The following table holds calculated values of the density of states near the Fermi level, Debye temperature and Fermi velocity for 8 crystals of space group R-3m. The calculations were done with PBE in VASP. The mean atomic mass is listed for reference. It follows from the formula and is not a result of the calculations.

```
crystal  DOS within 0.2 eV of the Fermi level (states/eV per atom)  elastic Debye temperature (K)  mean Fermi velocity (×10⁵ m/s)  mean atomic mass (u)
MgAl                                                           0.4                         438.06                          12.035                  25.6
Al2PN                                                          0.2                         524.53                           8.161                  24.7
AuPt                                                           0.6                         199.93                           6.245                 196.0
AlRh                                                           0.7                         409.94                           5.025                  64.9
GeSnN2                                                         0.3                         442.73                           5.004                  54.8
TiAlC2                                                         0.5                         739.39                           4.614                  24.7
TaMoSi2                                                        0.9                         290.21                           3.656                  83.3
ZrMoSi2                                                        0.7                         352.88                           3.237                  60.8
```

Of all crystals listed, TiAlC2 has the highest Debye temperature, at 739.39 K, and AuPt the lowest, at 199.93 K. The mean atomic mass and the Debye temperature broadly run in opposite directions: the crystals with a higher mean atomic mass mostly have a lower Debye temperature.

This does not hold for AlRh and ZrMoSi2. The mean atomic mass of AlRh is higher (64.9 u against 60.8 u), but its Debye temperature is higher, at 409.94 K against 352.88 K. The 4 crystals that contain aluminium have a mean Debye temperature of 527.98 K, and the others one of 321.44 K.